# Crystals of three elements and their calculated elastic constant C11, minimum optical phonon frequency, density and formation energy

Calculations with GPAW 26.7.0 at the PBEsol level supply the elastic constant C11, minimum optical phonon frequency, density and formation energy of the 19 crystals of three elements assembled in the table.

| crystal | structure | C11 (GPa) | min. optical phonon at Γ (cm⁻¹) | density (g/cm³) | formation energy (eV/atom) |
|---|---|---|---|---|---|
| NbRhGe | half-Heusler | 265 | 203.1 | 8.633 | -0.593 |
| HfPtGe | half-Heusler | 227 | 173.9 | 12.993 | -0.983 |
| TiTaSi2 | R-3m | 212 | 167.5 | 7.253 | -0.307 |
| LaScO3 | P-6m2 | 157 | 112.2 | 4.208 | -3.246 |
| Al3CuAg | P3m1 | 159 | 94.3 | 5.218 | -0.069 |
| LaLuO3 | P-6m2 | 145 | 84.1 | 6.113 | -3.262 |
| Ca2SbCl | P3m1 | 47 | 75.6 | 2.984 | -1.490 |
| LiGaS2 | P3m1 | 83 | 71.7 | 2.917 | -0.910 |
| Mg3Te2Se | I-4m2 | 61 | 45.7 | 3.663 | -0.936 |
| CsBiS2 | R-3m | 71 | 43.6 | 5.678 | -0.817 |
| Si7Ge8Sn | P-4m2 | 156 | 42.8 | 4.186 | 0.048 |
| ZnCdTe2 | P-4m2 | 75 | 42.7 | 5.853 | -0.382 |
| GaInSb2 | P-4m2 | 81 | 41.8 | 5.671 | -0.098 |
| Sr4GeBr4 | P-43m | 35 | 39.5 | 3.445 | -1.509 |
| Y4As2S3 | P-6m2 | 117 | 35.5 | 4.523 | -1.673 |
| MgZnSe2 | P6_3mc | 84 | 33.6 | 4.241 | -0.921 |
| CuAgBr2 | P3m1 | 48 | 23.0 | 5.477 | -0.337 |
| CuAuI2 | R3m | 55 | 19.2 | 7.188 | -0.144 |
| CsCdI3 | cubic perovskite | 42 | 10.9 | 5.083 | -1.133 |

In most of these crystals a higher elastic constant C11 is matched by a higher minimum optical phonon frequency, although this holds as a tendency rather than a rule. One departure from the trend concerns Y4As2S3 and Ca2SbCl. Although the elastic constant C11 of Y4As2S3 is higher, at 117 GPa compared with 47 GPa, its minimum optical phonon frequency is lower, 35.5 cm⁻¹ against 75.6 cm⁻¹. The 4 crystals that contain germanium have a mean minimum optical phonon frequency of 114.8 cm⁻¹, compared with 60.1 cm⁻¹ for the remainder.